For 8 point defects in crystals that contain barium, the outward shift of the neighbours, defect formation energy and maximum gap near the Fermi level were calculated with r2SCAN+rVV10 using the unnamed plane-wave code. The results are collected in the following table.

| crystal | crystal structure | defect | mean outward shift of neighbours (Å) | defect formation energy (eV) | max. gap near the Fermi level (eV) |
|---|---|---|---|---|---|
| Ba3Nb2ZnO9 | P-3m1 | Nb vacancy, cell of 29 atoms | 0.225 | 16.97 | 1.602 |
| BaAg2O2 | I4_1/amd | Ba vacancy, cell of 29 atoms | 0.474 | 7.24 | 2.061 |
| BaTi2PbO6 | Imm2 | O vacancy (site 3 of 3), cell of 29 atoms | 0.079 | 5.75 | 1.943 |
| Ba3SrMo4O16 | P1 | O vacancy (site 7 of 16), cell of 23 atoms | 0.094 | 5.34 | 2.616 |
| BaSnP2O8 | C2/m | O vacancy (site 2 of 3), cell of 35 atoms | -0.247 | 4.27 | 4.169 |
| BaS2 | C2/c | S vacancy, cell of 23 atoms | -0.634 | 1.10 | 1.844 |
| BaO2 | Pnma | O vacancy (site 2 of 2), cell of 23 atoms | -0.307 | 0.79 | 3.857 |
| Ba2HfTiO6 | Fm-3m | Hf-on-Ti antisite, cell of 40 atoms | 0.060 | -0.88 | 3.007 |

Crystals with a higher defect formation energy tend to have a larger outward shift of the neighbours as well, although the relation is not strict. Not every pair follows the trend, however. The S vacancy in BaS2 has a higher defect formation energy than the Hf-on-Ti antisite in Ba2HfTiO6, with 1.10 eV compared with -0.88 eV, but its outward shift of the neighbours of -0.634 Å is smaller than the 0.060 Å of the Hf-on-Ti antisite in Ba2HfTiO6. The largest outward shift of the neighbours in the table belongs to the Ba vacancy in BaAg2O2 (0.474 Å), the smallest to the S vacancy in BaS2 (-0.634 Å).